Crystals of space group P2/m that contain tellurium: calculated volume per atom, lattice parameter b and Young's modulus

Listed below are the volume per atom, lattice parameter b and Young's modulus of 9 crystals of space group P2/m that contain tellurium. All values were calculated at the PET-MAD-S 1.6+D3(BJ) level, with UPET used throughout.

| crystal | volume per atom (Å³) | b (Å) | Young's modulus (GPa) |
|---|---|---|---|
| SbAsTeSe2 | 26.6 | 4.01 | 50.96 |
| AsPTe3 | 26.8 | 3.96 | 49.74 |
| ScSbTeSe2 | 27.4 | 4.01 | 51.03 |
| BiSbTeS2 | 27.7 | 4.11 | 47.11 |
| Sb2TeSeS | 27.9 | 4.09 | 49.93 |
| BiSbTeSeS | 28.9 | 4.15 | 46.31 |
| BiSbTeSe2 | 29.7 | 4.18 | 47.39 |
| Ga2Te2ICl | 31.9 | 4.11 | 21.63 |
| BiSbTe3 | 34.0 | 4.32 | 39.70 |

The largest lattice parameter b in the table is found for BiSbTe3 (4.32 Å), and the smallest for AsPTe3 (3.96 Å). Where the lattice parameter b is larger, the volume per atom is mostly larger too. Not every pair fits. For BiSbTeSeS the lattice parameter b is 4.15 Å and the volume per atom is 28.9 Å³. For Ga2Te2ICl they are 4.11 Å and 31.9 Å³. The volume per atom of BiSbTeSeS is smaller, although its lattice parameter b is larger. The mean lattice parameter b is 4.19 Å for the 4 crystals that contain bismuth and 4.04 Å for those that do not.